Worked example: formation energy, density and volume per atom of crystals that contain thorium

The table below lists the formation energy, density and volume per atom of 12 crystals that contain thorium, all calculated with PBEsol in the unnamed plane-wave code.

```json
[
  {"crystal": "ThKCuS3 (Cmcm)", "formation energy (eV/atom)": -1.50, "density (g/cm³)": 4.9, "volume per atom (Å³)": 24.259},
  {"crystal": "ThCdSe3 (Cmcm)", "formation energy (eV/atom)": -1.24, "density (g/cm³)": 7.7, "volume per atom (Å³)": 25.016},
  {"crystal": "ThP2 (Pnma)", "formation energy (eV/atom)": -1.14, "density (g/cm³)": 7.7, "volume per atom (Å³)": 21.059},
  {"crystal": "ThSi (NiAs type)", "formation energy (eV/atom)": -0.32, "density (g/cm³)": 7.9, "volume per atom (Å³)": 27.183},
  {"crystal": "ThLaZn (Ima2)", "formation energy (eV/atom)": -0.11, "density (g/cm³)": 9.2, "volume per atom (Å³)": 26.148},
  {"crystal": "Th2Fe17 (R-3m)", "formation energy (eV/atom)": -0.01, "density (g/cm³)": 9.7, "volume per atom (Å³)": 12.707},
  {"crystal": "ThGa (Pnma)", "formation energy (eV/atom)": -0.53, "density (g/cm³)": 10.2, "volume per atom (Å³)": 24.681},
  {"crystal": "ThAu2Ge2 (P4/nmm)", "formation energy (eV/atom)": -0.52, "density (g/cm³)": 12.7, "volume per atom (Å³)": 20.121},
  {"crystal": "ThCoPb (P-62m)", "formation energy (eV/atom)": -0.30, "density (g/cm³)": 13.0, "volume per atom (Å³)": 21.271},
  {"crystal": "Th3Tl5 (Cmcm)", "formation energy (eV/atom)": -0.22, "density (g/cm³)": 13.0, "volume per atom (Å³)": 27.507},
  {"crystal": "Th2Au3Pd (P-6m2)", "formation energy (eV/atom)": -0.72, "density (g/cm³)": 14.9, "volume per atom (Å³)": 21.599},
  {"crystal": "Th2Au3Pt (P-6m2)", "formation energy (eV/atom)": -0.79, "density (g/cm³)": 16.0, "volume per atom (Å³)": 21.681}
]
```

The volume per atom ranges from 12.707 Å³ for Th2Fe17 up to 27.507 Å³ for Th3Tl5. Knowing the volume per atom of a crystal here tells us little about its density. To find the density, divide the mean atomic mass by the volume per atom. If the mass is given in u and the volume in Å³, a factor of 1.6605 converts the result to g/cm³. An almost equal volume per atom does not guarantee a similar density. ThKCuS3 and ThGa have volumes per atom of 24.259 Å³ and 24.681 Å³, yet densities of 4.9 g/cm³ and 10.2 g/cm³.